Log entry, crystals of three elements: effective hole mass, band gap and effective electron mass

For this entry we calculated the effective hole mass, band gap and effective electron mass of 9 crystals of three elements, using PBE+D2 as implemented in Quantum ESPRESSO 7.5. We did not relax the structures again here. They come from an earlier relaxation with PBE.

<table>
<tr><th>crystal</th><th>structure</th><th>hole mass (mₑ)</th><th>band gap (eV)</th><th>electron mass (mₑ)</th></tr>
<tr><td>CdSiAs2</td><td>I-42d</td><td>0.075</td><td>0.370</td><td>0.037</td></tr>
<tr><td>ZnSiAs2</td><td>I-42d</td><td>0.130</td><td>0.873</td><td>0.061</td></tr>
<tr><td>Al4Sb3As</td><td>Amm2</td><td>0.159</td><td>0.419</td><td>0.088</td></tr>
<tr><td>MgSiAs2</td><td>I-42d</td><td>0.214</td><td>1.256</td><td>0.357</td></tr>
<tr><td>Al4AsP3</td><td>Amm2</td><td>0.303</td><td>1.351</td><td>0.312</td></tr>
<tr><td>Sc3InN4</td><td>Pm-3m</td><td>0.564</td><td>0.534</td><td>0.314</td></tr>
<tr><td>Si4GeC5</td><td>P3m1</td><td>0.565</td><td>1.486</td><td>0.370</td></tr>
<tr><td>Si4SnC5</td><td>P3m1</td><td>0.610</td><td>0.619</td><td>0.364</td></tr>
<tr><td>SiGe5N8</td><td>F-43m</td><td>0.707</td><td>1.915</td><td>0.387</td></tr>
</table>

The effective electron mass ranges from 0.037 mₑ for CdSiAs2 up to 0.387 mₑ for SiGe5N8. Crystals with a larger effective electron mass tend to have a larger effective hole mass as well, though this is a tendency and not a strict rule. An exception to watch for is MgSiAs2. Its effective electron mass of 0.357 mₑ is above the 0.312 mₑ of Al4AsP3, and still its effective hole mass (0.214 mₑ) is smaller than that of Al4AsP3 (0.303 mₑ).